This table gives calculated values of the change in volume per atom and distance to the site's neighbours for 12 point defects in crystals that contain fluorine. All calculations were carried out with SevenNet-0 in SevenNet.

| crystal | crystal structure | defect | change in volume (%) | mean distance to neighbours (Å) |
|---|---|---|---|---|
| CrF2 | P2_1/c | 4.17% O, −1.2% biaxial strain in the (100) plane | −2.9 | 1.952 |
| Al2FeF9 | P-3m1 | 16.7% Sn | 5.7 | 1.984 |
| KNaMg2F6 | P4/mmm | 16.7% O | 2.3 | 2.047 |
| NiF2 | rutile | S-doped, −0.8% biaxial strain in the (001) plane, cell of 24 atoms | 1.2 | 2.153 |
| SrClF | P4/nmm | 12.5% O | 0.3 | 2.472 |
| Cs2NaInF6 | Fm-3m | K-doped, cell of 40 atoms | 3.6 | 2.512 |
| PbF2 | Immm | 25% O, +1.6% biaxial strain in the (110) plane | −4.0 | 2.519 |
| BaClF | P4/nmm | 12.5% O | 0.7 | 2.616 |
| SrAgSeF | P4/nmm | 12.5% As | 0.2 | 2.683 |
| Rb2Zr3OF12 | R-3m | Cs-doped, cell of 36 atoms | 1.8 | 3.000 |
| Pb2BrClF2 | P4mm | S-doped, cell of 24 atoms | 0.3 | 3.144 |
| CaClF | Pmmn | 25% Se, +1.2% biaxial strain in the (100) plane | 1.5 | 3.244 |

In this table there is no clear relation between the distance to the site's neighbours and the change in volume per atom. The largest change in volume per atom here is that of Al2FeF9 with 16.7% Sn, 5.7 %, and the smallest is found for PbF2 with 25% O, −4.0 %. Although the distance to the site's neighbours of CrF2 with 4.17% O (1.952 Å) is almost equal to that of Al2FeF9 with 16.7% Sn (1.984 Å), their changes in volume per atom differ clearly, at −2.9 % and 5.7 %.